# Crystals of three elements, calculated density and band gap

Values of density and band gap for 7 crystals of three elements follow. They were calculated with LAK in VASP.

| crystal | structure | density (g/cm³) | band gap (eV) |
|---|---|---|---|
| CoPtO2 | R-3m | 11.0 | 0.0 |
| Mg3SeO2 | P-3m1 | 4.0 | 0.0 |
| Ta4NbN5 | Amm2 | 13.2 | 0.0 |
| Na2PdO6 | R-3 | 4.1 | 0.6 |
| Al2InSb3 | P3m1 | 4.5 | 1.0 |
| BaTiO3 | cubic perovskite | 5.9 | 2.2 |
| CsSnF3 | R3c | 4.5 | 3.9 |

The density is highest for Ta4NbN5 (13.2 g/cm³) and lowest for Mg3SeO2 (4.0 g/cm³). Across the table, density and band gap vary without a clear relation.